### Results for crystals that contain fluorine: band gap, mean nearest-neighbour distance, maximum atomic spin moment and density

For 12 crystals that contain fluorine, the band gap, mean nearest-neighbour distance, maximum atomic spin moment and density were calculated with HSE06 in the unnamed code and are given below.

| crystal | structure | band gap (eV) | mean nearest-neighbour distance (Å) | max. spin moment of an atom (μB) | density (g/cm³) |
|---|---|---|---|---|---|
| MnCoF6 | R-3 | 2.648 | 1.83 | 2.7 | 3.7 |
| BaCoF6 | R-3m | 2.805 | 1.96 | 3.6 | 4.5 |
| RePbF6 | R-3m | 3.586 | 2.05 | 1.8 | 7.4 |
| CoPtF6 | R-3 | 3.690 | 1.95 | 2.7 | 5.9 |
| MnNiF6 | R-3 | 3.769 | 1.83 | 2.7 | 3.9 |
| CaReF6 | R-3m | 4.064 | 2.03 | 1.8 | 5.5 |
| SrReF6 | R-3m | 4.089 | 2.04 | 1.8 | 5.8 |
| MnZnF6 | Fm-3m | 4.548 | 1.83 | 2.6 | 3.5 |
| MgMnF6 | Fm-3m | 5.035 | 1.82 | 2.6 | 3.0 |
| CaMnF6 | Fm-3m | 5.567 | 1.86 | 2.6 | 2.6 |
| BaMnF6 | Fm-3m | 5.683 | 1.90 | 2.7 | 3.0 |
| SrMnF6 | Fm-3m | 5.685 | 1.88 | 2.6 | 2.8 |

The largest mean nearest-neighbour distance belongs to RePbF6 and the smallest mean nearest-neighbour distance to MgMnF6. The density follows the mean nearest-neighbour distance in most cases: a larger mean nearest-neighbour distance, a higher density. BaMnF6 and MnNiF6 do not follow this: BaMnF6 has the larger mean nearest-neighbour distance (1.90 Å against 1.83 Å), but its density is lower (3.0 g/cm³ against 3.9 g/cm³).